Listed below are the longitudinal speed of sound, volume per atom and Debye temperature of 13 crystals that contain gold, as calculated with PET-MAD-S 1.6 using UPET.

| crystal | longitudinal speed of sound (km/s) | volume per atom (Å³) | elastic Debye temperature (K) |
|---|---|---|---|
| Cs4Au4I7Br5 (Cmm2) | 2.128 | 38.81 | 107.05 |
| CuAu3Bi4 (P2/m) | 2.872 | 24.68 | 141.72 |
| GaInAu2S6 (P1) | 2.999 | 22.91 | 206.96 |
| Sr2Au3PdGe4 (C222) | 3.378 | 20.95 | 201.25 |
| Ag3Au3Sn2 (Pmm2) | 2.939 | 19.55 | 143.34 |
| In2Ag7Au2Sn (Amm2) | 3.033 | 19.12 | 157.16 |
| InAg2Au (P-3m1) | 3.103 | 18.79 | 172.20 |
| InCu2Au2Sn (I4mm) | 3.296 | 17.95 | 179.44 |
| Mg2AgAu (P4/mmm) | 3.778 | 17.63 | 246.12 |
| InAu2Pd (P4/mmm) | 3.162 | 17.52 | 157.52 |
| AgAuPt2 (P2/m) | 3.620 | 16.19 | 213.51 |
| AuPt3 (Cu3Au type) | 3.517 | 15.84 | 192.92 |
| AuRu (WC type) | 4.026 | 15.40 | 210.06 |

- Where the longitudinal speed of sound is higher, the volume per atom is mostly smaller.
- Counter to this tendency, the volume per atom of Sr2Au3PdGe4 (20.95 Å³) is larger than that of InAg2Au (18.79 Å³), even though the longitudinal speed of sound of Sr2Au3PdGe4 is higher (3.378 km/s vs 3.103 km/s).
- The tendency is also not followed by Mg2AgAu and AuPt3. A higher longitudinal speed of sound is computed for Mg2AgAu (3.778 km/s) than for AuPt3 (3.517 km/s), whereas the volume per atom of Mg2AgAu, 17.63 Å³, is larger than that of AuPt3, 15.84 Å³.
- The largest volume per atom in the table is found for Cs4Au4I7Br5, at 38.81 Å³, and the smallest for AuRu, at 15.40 Å³.